# The minimum direct gaps of crystals that contain sulfur

The table lists the minimum direct gaps of 7 crystals that contain sulfur, calculated with r2SCAN+D3(BJ) in GPAW 26.7.0. The mean atomic mass in the table is fixed by the formula of each crystal, so no calculation is needed for it.

\begin{tabular}{lrr}
\hline
crystal & minimum direct gap (eV) & mean atomic mass (u) \\
\hline
Ag2Bi2SO3 (Imm2) & 0.591 & 89.22 \\
W2MoSeS5 (Cm) & 1.584 & 78.10 \\
P4S5 (P2\_1/m) & 2.508 & 31.58 \\
HfSn3S8 (P-3m1) & 1.028 & 65.92 \\
BiSb3Te3S3 (Cm) & 0.260 & 105.32 \\
BaS2 (I4/mmm) & 1.620 & 67.15 \\
Ga4In2Se3S3 (Cm) & 1.413 & 70.14 \\
\hline
\end{tabular}

Crystals with a larger minimum direct gap tend to have a lower mean atomic mass, though not without exception. An exception can be seen in W2MoSeS5 and HfSn3S8. With a minimum direct gap of 1.584 eV against 1.028 eV, W2MoSeS5 has the larger minimum direct gap, and still its mean atomic mass is higher: 78.10 u against 65.92 u for HfSn3S8. The largest minimum direct gap belongs to P4S5, at 2.508 eV. The smallest minimum direct gap belongs to BiSb3Te3S3, at 0.260 eV.